**Films with (001) faces that contain tungsten: density of states near the Fermi level and surface energy**

This table holds density of states near the Fermi level and surface energy for 14 films with (001) faces that contain tungsten, each obtained from PBE calculations run in GPAW 26.7.0.

```
crystal       crystal structure    film  DOS within 0.2 eV of the Fermi level (states/eV per atom)  surface energy (J/m²)
W3Mo4(001)                 C2/m  10.5 Å                                                      0.866                  3.173
GaW4S8(001)               F-43m  14.7 Å                                                      0.480                  0.387
W2MoSi6(001)               Immm  19.4 Å                                                      0.346                  2.668
WP(001)                    Pnma  12.5 Å                                                      0.536                  2.144
CoWP(001)                  Pnma   6.7 Å                                                      0.709                  2.454
WMoC(001)                P2_1/c   9.1 Å                                                      0.636                  3.236
V2WGe6(001)                C222  13.3 Å                                                      0.794                  1.326
IrW(001)                   Pmma   9.7 Å                                                      0.857                  2.518
TaNbW2(001)                C2/c   9.2 Å                                                      0.820                  2.736
WMo(001)                   Imma  18.0 Å                                                      0.643                  3.029
NbW2Si6(001)               C2/m  13.5 Å                                                      0.437                  2.513
W2Si3Ge(001)               Imma   4.0 Å                                                      1.012                  1.981
VW2Si6(001)                Fmmm  20.4 Å                                                      0.464                  2.264
W(001)                      bcc  14.3 Å                                                      0.816                  4.023
```

Of all entries, W(001) reaches the highest surface energy (4.023 J/m²), while GaW4S8(001) has the lowest (0.387 J/m²). Knowing the surface energy of an entry says little about its density of states near the Fermi level in this table. A pair close in surface energy is IrW(001) and NbW2Si6(001) (2.518 J/m², 2.513 J/m²). Their densities of states near the Fermi level are 0.857 states/eV per atom and 0.437 states/eV per atom.